I ran SevenNet-0+D3(BJ) calculations in SevenNet 0.13.0 on 6 crystals of space group R3m that contain oxygen, and the table below collects their bulk modulus and maximum zone-centre phonon frequency without LO shift.

\begin{tabular}{lrr}
\hline
crystal & bulk modulus (GPa) & max. phonon at Γ, no LO shift (cm⁻¹) \\
\hline
ScInO3 & 162.50 & 578 \\
ZnGaTlO4 & 156.39 & 597 \\
MgZn6O7 & 133.44 & 597 \\
Mg2Zn2CdO5 & 119.37 & 614 \\
AlInCdO4 & 154.01 & 634 \\
LaScSb2O6 & 59.75 & 709 \\
\hline
\end{tabular}

The highest maximum zone-centre phonon frequency without LO shift in the table belongs to LaScSb2O6, at 709 cm⁻¹, and the lowest to ScInO3, at 578 cm⁻¹. As a rule, the maximum zone-centre phonon frequency without LO shift is lower where the bulk modulus is higher, with some exceptions. I note an exception in AlInCdO4 and MgZn6O7. The bulk modulus is 154.01 GPa for AlInCdO4 and 133.44 GPa for MgZn6O7, and the maximum zone-centre phonon frequency without LO shift is 634 cm⁻¹ and 597 cm⁻¹, so the maximum zone-centre phonon frequency without LO shift of AlInCdO4 is higher.